### Calculated mean nearest-neighbour distance, formation energy and density of crystals of two elements

The mean nearest-neighbour distance, formation energy and density listed here for 12 crystals of two elements are calculated values (revTPSS, VASP). The mean atomic mass follows directly from each formula and is not an output of the calculations.

```json
[
  {"crystal": "WB", "structure": "I4_1/amd", "mean nearest-neighbour distance (Å)": 2.096, "mean atomic mass (u)": 97.3, "formation energy (eV/atom)": -0.461, "density (g/cm³)": 15.83},
  {"crystal": "Ta3Pd2", "structure": "I4/mmm", "mean nearest-neighbour distance (Å)": 2.737, "mean atomic mass (u)": 151.1, "formation energy (eV/atom)": -0.291, "density (g/cm³)": 15.26},
  {"crystal": "Cr3Pt", "structure": "P6_3/mmc", "mean nearest-neighbour distance (Å)": 2.460, "mean atomic mass (u)": 87.8, "formation energy (eV/atom)": 0.045, "density (g/cm³)": 11.85},
  {"crystal": "LaPd5", "structure": "P6/mmm", "mean nearest-neighbour distance (Å)": 2.738, "mean atomic mass (u)": 111.8, "formation energy (eV/atom)": -0.514, "density (g/cm³)": 10.29},
  {"crystal": "AlCu3", "structure": "I4/mmm", "mean nearest-neighbour distance (Å)": 2.549, "mean atomic mass (u)": 54.4, "formation energy (eV/atom)": -0.186, "density (g/cm³)": 7.57},
  {"crystal": "MoC", "structure": "zinc blende", "mean nearest-neighbour distance (Å)": 2.021, "mean atomic mass (u)": 54.0, "formation energy (eV/atom)": 0.485, "density (g/cm³)": 7.06},
  {"crystal": "TiCo", "structure": "CsCl type", "mean nearest-neighbour distance (Å)": 2.557, "mean atomic mass (u)": 53.4, "formation energy (eV/atom)": -0.413, "density (g/cm³)": 6.89},
  {"crystal": "Ga2Sn", "structure": "P6_3/mmc", "mean nearest-neighbour distance (Å)": 2.883, "mean atomic mass (u)": 86.1, "formation energy (eV/atom)": -0.021, "density (g/cm³)": 6.88},
  {"crystal": "CuSe", "structure": "wurtzite", "mean nearest-neighbour distance (Å)": 2.343, "mean atomic mass (u)": 71.3, "formation energy (eV/atom)": 0.019, "density (g/cm³)": 5.94},
  {"crystal": "BAs", "structure": "wurtzite", "mean nearest-neighbour distance (Å)": 2.066, "mean atomic mass (u)": 42.9, "formation energy (eV/atom)": -0.002, "density (g/cm³)": 5.20},
  {"crystal": "SiSn", "structure": "wurtzite", "mean nearest-neighbour distance (Å)": 2.597, "mean atomic mass (u)": 73.4, "formation energy (eV/atom)": 0.165, "density (g/cm³)": 4.50},
  {"crystal": "MgSe", "structure": "zinc blende", "mean nearest-neighbour distance (Å)": 2.584, "mean atomic mass (u)": 51.6, "formation energy (eV/atom)": -1.316, "density (g/cm³)": 3.23}
]
```

- A higher density generally goes with a higher mean atomic mass here, though not in every case.
- Not every pair fits. Although the density of TiCo is higher than that of SiSn (6.89 g/cm³, 4.50 g/cm³), its mean atomic mass, 53.4 u, is lower than the 73.4 u of SiSn.
- Volume per atom: 27.1 Å³ for SiSn, 12.9 Å³ for TiCo. This difference is why SiSn is the less dense crystal, although its atoms are heavier.